We computed change in volume per atom, distance to the site's neighbours and maximum gap near the Fermi level with r2SCAN in the unnamed code for 14 point defects in crystals that contain cadmium, and the table gives the results.

| crystal | crystal structure | defect | change in volume (%) | mean distance to neighbours (Å) | max. gap near the Fermi level (eV) |
|---|---|---|---|---|---|
| CdSe | wurtzite | C-doped, cell of 36 atoms | -2.58 | 2.31 | 0.36 |
| Cd2SnO4 | Pbam | Ge-doped, cell of 28 atoms | -2.36 | 1.95 | 1.17 |
| Cd5HgSe5S | R3 | Li-doped, cell of 24 atoms | -1.84 | 2.53 | 1.05 |
| Cd6Se5S | R3 | 16.7% Ag | -1.56 | 2.60 | 0.99 |
| MgCd4Te4S | Cm | As-doped, cell of 50 atoms | -0.96 | 2.59 | 1.28 |
| CdAs2 | I4_122 | Hf-doped, cell of 24 atoms | -0.94 | 2.65 | 0.22 |
| Zn5CdO6 | P3m1 | Al-doped, cell of 48 atoms | -0.21 | 1.80 | 0.32 |
| Mg2Cd2Te3Se | C2 | 16.7% Sb | -0.19 | 2.80 | 1.47 |
| Cd4Te3Se | Pm | Ga-doped, cell of 32 atoms | -0.17 | 2.70 | 0.54 |
| BeCdSn2P4 | I-4 | Sb-doped, cell of 32 atoms | 0.75 | 2.56 | 0.96 |
| MgCdSeS | Pmm2 | Te-doped, cell of 32 atoms | 1.46 | 2.76 | 2.00 |
| ZnCd3HgSe5 | Cm | Br-doped, cell of 40 atoms | 1.72 | 2.92 | 0.69 |
| CdGeP2 | I-42d | Pb-doped, cell of 40 atoms | 1.73 | 2.80 | 0.50 |
| CdCuAgSiS4 | I-4 | Br-doped, cell of 32 atoms | 2.85 | 2.84 | 1.08 |

As a rule, crystals with a larger distance to the site's neighbours here also have a larger change in volume per atom, though not every pair follows it. The tendency does not hold for Li-doped Cd5HgSe5S compared with Al-doped Zn5CdO6. Although the distance to the site's neighbours of Li-doped Cd5HgSe5S is larger, at 2.53 Å against 1.80 Å, its change in volume per atom of -1.84 % is smaller than the -0.21 % of Al-doped Zn5CdO6. Looking at the distance to the site's neighbours, Br-doped ZnCd3HgSe5 sits at the top with 2.92 Å, while Al-doped Zn5CdO6 is at the bottom with 1.80 Å.